### Poisson's ratio, density, shear modulus and bulk modulus of crystals of two elements

The table lists the Poisson's ratio, density, shear modulus and bulk modulus of 7 crystals of two elements, calculated with SOGGA11 in VASP 6.6.1.

\begin{tabular}{lrrrrr}
\hline
crystal & structure & Poisson's ratio & density (g/cm³) & shear modulus (GPa) & bulk modulus (GPa) \\
\hline
ThBi & CsCl type & 0.36 & 12.765 & 24.7 & 81.43 \\
TaAs & rock salt & 0.34 & 11.386 & 53.8 & 153.26 \\
CoSi2 & fluorite & 0.34 & 4.867 & 58.5 & 160.44 \\
ThBi & NiAs type & 0.33 & 10.833 & 27.5 & 70.26 \\
TaN & rock salt & 0.32 & 15.211 & 142.6 & 349.53 \\
HfN & NiAs type & 0.23 & 13.795 & 179.0 & 277.17 \\
HfN & rock salt & 0.23 & 13.834 & 189.1 & 283.15 \\
\hline
\end{tabular}

TaN has the highest density in the table, 15.211 g/cm³. The lowest value, 4.867 g/cm³, belongs to CoSi2. Crystals with a higher bulk modulus generally have a higher density as well.

Although CoSi2 has a higher bulk modulus than ThBi (CsCl type) (160.44 GPa and 81.43 GPa), its density of 4.867 g/cm³ is lower than the 12.765 g/cm³ of ThBi (CsCl type). For the 3 crystals that contain nitrogen, the density averages 14.280 g/cm³. The remaining crystals average 9.963 g/cm³.